### Crystals of space group P3m1: elastic constant C33, transverse speed of sound and estimated Vickers hardness

The table lists the elastic constant C33, transverse speed of sound and estimated Vickers hardness of 9 crystals of space group P3m1, calculated with MACE-MPA-0 in MACE 0.3.16.

| crystal | C33 (GPa) | transverse speed of sound (km/s) | estimated Vickers hardness (GPa) |
|---|---|---|---|
| GaAlN2 | 366.3 | 4.78 | 16 |
| Si7GeSnC7 | 263.3 | 4.63 | 13 |
| AlIn3N4 | 255.2 | 3.12 | 9 |
| Al4B4As3P5 | 235.5 | 3.50 | 6 |
| Si2Ge2SnC | 142.9 | 2.73 | 5 |
| In2AsP | 111.1 | 2.24 | 4 |
| GaIn3As4 | 108.8 | 2.12 | 4 |
| In8Sb3As3P2 | 90.5 | 1.94 | 3 |
| AlGaIn2Sb4 | 85.6 | 2.02 | 3 |

The transverse speed of sound is highest for GaAlN2 and lowest for In8Sb3As3P2, at 4.78 km/s and 1.94 km/s. Crystals with a higher estimated Vickers hardness mostly have a higher transverse speed of sound as well.

AlIn3N4 and Al4B4As3P5 run against this: AlIn3N4 has the higher estimated Vickers hardness (9 GPa against 6 GPa), yet its transverse speed of sound is lower (3.12 km/s against 3.50 km/s). Averaged over the 5 crystals that contain indium, the transverse speed of sound is 2.29 km/s, against 3.91 km/s for the others.